## Computed values of density and mean nearest-neighbour distance for crystals of space group Pc

I used UPET 0.3.1 with PET-OMAD-S to calculate the density and mean nearest-neighbour distance of 14 crystals of space group Pc. The table collects the results. The mean atomic mass is listed for reference and follows from the formula alone.

| crystal | density (g/cm³) | mean atomic mass (u) | mean nearest-neighbour distance (Å) |
|---|---|---|---|
| La2ZnPd2Sn | 8.1 | 112.46 | 2.68 |
| ZrHfSe4 | 7.3 | 97.60 | 2.63 |
| Nb2AsP | 7.4 | 72.93 | 2.55 |
| Ta2AsP | 11.9 | 116.95 | 2.54 |
| Cd2Sn2AsP3 | 5.1 | 78.76 | 2.52 |
| Al3Ga3Sb2As4 | 4.7 | 69.44 | 2.48 |
| Ga4As3P | 5.0 | 66.83 | 2.40 |
| Ta2PN2Cl | 9.1 | 76.06 | 2.20 |
| Mg2SiSnN4 | 4.3 | 31.43 | 1.87 |
| Mg2SiGeN4 | 3.8 | 25.67 | 1.86 |
| CdSe2C2 | 5.8 | 58.87 | 1.85 |
| ZnSe2C2 | 5.4 | 49.47 | 1.82 |
| HgSe2C2 | 4.7 | 76.51 | 1.72 |
| SiGeO4 | 3.0 | 27.45 | 1.67 |

Of the crystals listed, La2ZnPd2Sn has the largest mean nearest-neighbour distance (2.68 Å) and SiGeO4 the smallest mean nearest-neighbour distance (1.67 Å). Crystals with a larger mean nearest-neighbour distance mostly have a higher mean atomic mass as well. One deviation concerns Ga4As3P and HgSe2C2: with 2.40 Å against 1.72 Å, Ga4As3P has the larger mean nearest-neighbour distance, yet its mean atomic mass, 66.83 u, is lower than the 76.51 u of HgSe2C2.